Density of states near the Fermi level and substitution energy across tungsten-doped crystals

The table below collects the density of states near the Fermi level and substitution energy for 7 tungsten-doped crystals, computed with PBEsol in VASP 6.6.1.

| crystal | crystal structure | defect | DOS within 0.4 eV of the Fermi level (states/eV per atom) | substitution energy (eV) |
|---|---|---|---|---|
| RuO2 | P4_2/mnm | W-doped, cell of 24 atoms | 0.62 | -2.9 |
| ZrTiN2 | P-6m2 | W-doped, cell of 36 atoms | 0.33 | 2.7 |
| MoN | P6_3mc | W-doped, cell of 32 atoms | 0.40 | 0.4 |
| TiMoN2 | C2/m | W-doped, cell of 32 atoms | 0.36 | 0.3 |
| HfH2 | I4/mmm | W-doped, cell of 48 atoms | 0.25 | 2.8 |
| ZrHf5 | P-6m2 | W-doped, cell of 24 atoms | 1.02 | 1.3 |
| Nb | I4/mmm | W-doped, +1.5% biaxial strain in the (001) plane, cell of 32 atoms | 1.30 | -0.1 |

As a rough rule in this table, a higher substitution energy goes along with a lower density of states near the Fermi level, with some exceptions. Not every pair fits. With 1.3 eV, W-doped ZrHf5 has a higher substitution energy than W-doped TiMoN2 (0.3 eV), and still its density of states near the Fermi level of 1.02 states/eV per atom is higher than that of W-doped TiMoN2, 0.36 states/eV per atom.

Every defect is neutral. Its energy is for atoms exchanged with the pure elements.